### Crystals of space group Imm2: shear modulus, mean nearest-neighbour distance, transverse speed of sound and minimum optical phonon frequency

Below are the shear modulus, mean nearest-neighbour distance, transverse speed of sound and minimum optical phonon frequency of 16 crystals of space group Imm2. All values were calculated with MACE-MPA-0 in MACE.

| crystal | shear modulus (GPa) | mean nearest-neighbour distance (Å) | transverse speed of sound (km/s) | min. optical phonon at Γ (cm⁻¹) |
|---|---|---|---|---|
| MnCd4Te5 | 12.6 | 2.831 | 1.55 | 28 |
| Cd3TeSeS | 13.8 | 2.680 | 1.63 | 35 |
| Mg3Te2Se | 14.1 | 2.671 | 1.99 | 50 |
| AlCuAg | 22.5 | 2.614 | 1.74 | 124 |
| Ga2In3SbAs4 | 22.5 | 2.609 | 2.07 | 43 |
| Mg7Se6S | 18.6 | 2.566 | 2.48 | 40 |
| Ge9Sn | 35.6 | 2.495 | 2.60 | 59 |
| CoNi2Cu4 | 65.8 | 2.485 | 2.72 | 71 |
| Si2Ge3Sn | 30.6 | 2.452 | 2.59 | 76 |
| Ge2SeS3 | 28.5 | 2.448 | 2.58 | 77 |
| Ti2Mo2CN3 | 124.1 | 2.145 | 4.19 | 121 |
| Nb2V2CN3 | 105.9 | 2.124 | 3.89 | 154 |
| ZrTiCrN3 | 93.1 | 2.090 | 3.83 | 120 |
| AlIn2AsN2 | 36.2 | 2.087 | 2.52 | 95 |
| HfTi2WO8 | 78.2 | 1.974 | 3.36 | 51 |
| Si4SnC5 | 134.6 | 1.922 | 5.68 | 142 |

Crystals with a higher transverse speed of sound mostly have a higher shear modulus as well. Compared with AlIn2AsN2, Si2Ge3Sn has a higher transverse speed of sound (2.59 km/s against 2.52 km/s) but a lower shear modulus (30.6 GPa against 36.2 GPa), which runs against the trend. The highest shear modulus belongs to Si4SnC5, at 134.6 GPa, while MnCd4Te5 has the lowest, at 12.6 GPa.